Calculations with PBEsol, performed in VASP, yield the formation energy, density and volume per atom of the 10 crystals that contain palladium listed below. Mean atomic masses are included for reference. They are fixed by the formula and are not calculated quantities.

\begin{tabular}{lrrrrr}
\hline
crystal & structure & formation energy (eV/atom) & density (g/cm³) & volume per atom (Å³) & mean atomic mass (u) \\
\hline
ZrHfPd2Sn2 & P-4m2 & -0.805 & 9.6 & 20.8 & 120 \\
PdSe & P4\_2/m & -0.327 & 7.9 & 19.5 & 93 \\
LiPd2Bi & Pm-3m & -0.340 & 10.7 & 16.6 & 107 \\
CoNiPd2Si2Sn2 & Pm & -0.356 & 8.3 & 15.6 & 78 \\
BaCaPdO3 & C2/c & -2.084 & 6.1 & 15.1 & 55 \\
CoPd4PtGe3 & Pm & -0.395 & 11.6 & 14.3 & 100 \\
Co5Pd3SiGe3 & P3m1 & -0.294 & 9.6 & 12.4 & 72 \\
VFeNi3Pd3 & P-4m2 & -0.118 & 10.1 & 12.4 & 75 \\
Co6Pd2Si7Ge & Pm & -0.579 & 7.0 & 12.3 & 52 \\
Ni3Pd & Cmmm & 0.057 & 10.1 & 11.6 & 71 \\
\hline
\end{tabular}

The volume per atom ranges from 11.6 Å³ for Ni3Pd to 20.8 Å³ for ZrHfPd2Sn2. Crystals with a higher mean atomic mass tend to have a larger volume per atom as well. A counterexample is provided by VFeNi3Pd3 and BaCaPdO3. The mean atomic mass is 75 u for VFeNi3Pd3 and 55 u for BaCaPdO3, so that of VFeNi3Pd3 is higher. The volume per atom is 12.4 Å³ for VFeNi3Pd3 and 15.1 Å³ for BaCaPdO3, so that of VFeNi3Pd3 is smaller.